### Table of volume per atom and bulk modulus for crystals that contain lanthanum

The table lists the volume per atom and bulk modulus of 17 crystals that contain lanthanum, calculated with LDA in CP2K.

| crystal | structure | volume per atom (Å³) | bulk modulus (GPa) |
|---|---|---|---|
| LaTlHg2 | Heusler | 25.0 | 67.3 |
| La3Pb | Cu3Au type | 30.9 | 48.5 |
| LaCdHg2 | Heusler | 23.7 | 76.2 |
| LaTe | rock salt | 32.3 | 67.3 |
| LaZnHg2 | Heusler | 22.6 | 75.3 |
| LaTe | CsCl type | 29.0 | 69.9 |
| LaYGeI2 | R3m | 32.9 | 27.5 |
| La2GeI2 | R-3m | 35.5 | 26.1 |
| LaZn | CsCl type | 24.8 | 56.5 |
| LaP | rock salt | 26.4 | 83.2 |
| LaPb3 | Cu3Au type | 28.1 | 59.5 |
| LaYI2O2 | Imma | 23.8 | 36.3 |
| LaBi | rock salt | 34.5 | 58.0 |
| LaN | rock salt | 18.0 | 136.8 |
| LaAsI6 | R3 | 39.6 | 12.9 |
| LaAlGa | P-6m2 | 23.2 | 73.4 |
| LaAs | zinc blende | 37.4 | 48.2 |

Where the bulk modulus is higher, the volume per atom is usually smaller. LaTe (rock salt) and LaYI2O2 do not follow this: LaTe (rock salt) has the higher bulk modulus (67.3 GPa against 36.3 GPa), but its volume per atom is larger (32.3 Å³ against 23.8 Å³). Likewise, LaTe (CsCl type) has a higher bulk modulus than LaZn (69.9 GPa vs. 56.5 GPa) but the larger volume per atom of the two (29.0 Å³ vs. 24.8 Å³). Of the entries, 3 contain mercury. Their mean volume per atom is 23.8 Å³, compared with 29.7 Å³ for the remainder.